Below are the minimum direct gap, electron affinity and ionisation energy of 12 films that contain indium. Each value comes from a PBE+D3(BJ) calculation carried out in CP2K. Before these calculations, the structures were relaxed with PBE, which is not the method used for the values themselves.

| crystal | crystal structure | film | minimum direct gap (eV) | electron affinity (eV) | ionisation energy (eV) |
|---|---|---|---|---|---|
| In2O3(0001) | R-3c | 7.4 Å | 1.50 | 5.16 | 6.7 |
| In2BSb2P(11-20) | P3m1 | 4.2 Å | 1.29 | 3.83 | 5.0 |
| InP(110) | zinc blende | 8.4 Å | 1.22 | 4.04 | 5.3 |
| AlInAsP(11-20) | R3m | 12.4 Å | 1.20 | 4.03 | 5.1 |
| AlIn4P5(100) | I-4 | 13.9 Å | 1.12 | 3.35 | 4.4 |
| AlIn2As3(11-20) | P3m1 | 8.5 Å | 1.12 | 3.85 | 5.0 |
| Al2Ga2InAs5(010) | Cm | 6.2 Å | 0.82 | 4.72 | 5.1 |
| GaInSb2(11-20) | R3m | 9.1 Å | 0.78 | 3.96 | 4.6 |
| Al2In3Sb3As2(100) | Imm2 | 8.9 Å | 0.74 | 3.99 | 4.7 |
| GaInN2(100) | Pmn2_1 | 5.1 Å | 0.56 | 4.77 | 5.3 |
| GaInAsN(11-20) | P3m1 | 7.6 Å | 0.54 | 4.58 | 5.1 |
| CuInS2(11-20) | P3m1 | 5.9 Å | 0.49 | 4.59 | 5.0 |

Of the crystals in the table, In2O3(0001) has the largest electron affinity, at 5.16 eV, while AlIn4P5(100) has the smallest, at 3.35 eV. The ionisation energy and the electron affinity largely go together: a higher ionisation energy usually comes with a larger electron affinity. Not every pair fits, however. Compared with CuInS2(11-20), AlInAsP(11-20) has the higher ionisation energy, 5.1 eV against 5.0 eV, and still its electron affinity of 4.03 eV is smaller than the 4.59 eV of CuInS2(11-20). The same departure appears when InP(110) is set against Al2Ga2InAs5(010), since InP(110) has the higher ionisation energy of the two (5.3 eV versus 5.1 eV) while its electron affinity is smaller, at 4.04 eV as opposed to 4.72 eV. A mean electron affinity of 3.81 eV belongs to the 4 crystals that contain phosphorus, and one of 4.45 eV to all the others.